Crystals that contain hafnium: band gaps

I calculated the band gaps for 12 crystals that contain hafnium with HSE06@PBE, using GPAW 26.7.0, and list the results below. I took the structures from an earlier relaxation at the r2SCAN+D3(BJ) level. Note on the table: the mean atomic mass is taken from the formula and is not a calculated quantity.

| crystal | structure | mean atomic mass (u) | band gap (eV) |
|---|---|---|---|
| ZrHfSe4 | C2/m | 97.6 | 1.20 |
| ZrHf2Se6 | C2/m | 102.4 | 1.22 |
| Hf3SeS5 | R3 | 86.1 | 1.86 |
| HfSn2Se4S2 | Cm | 88.4 | 1.04 |
| ZrHfSn2S8 | Pm | 63.6 | 1.92 |
| ZrHf2Te2S4 | C2/m | 92.4 | 1.13 |
| HfSeS | R3m | 96.5 | 1.09 |
| HfPtS4 | P2/m | 83.6 | 1.43 |
| Zr2HfSe6 | R-3 | 92.8 | 1.23 |
| ZrHf2S6 | P-3m1 | 71.2 | 1.89 |
| ZrHf2SeS5 | P3m1 | 76.4 | 1.41 |
| HfSnS4 | P3m1 | 70.9 | 2.05 |

On the whole, the mean atomic mass falls as the band gap rises, though not for every pair. ZrHf2Se6 goes against this. Its band gap is larger than that of HfSn2Se4S2 (1.22 eV against 1.04 eV), yet its mean atomic mass is higher (102.4 u against 88.4 u).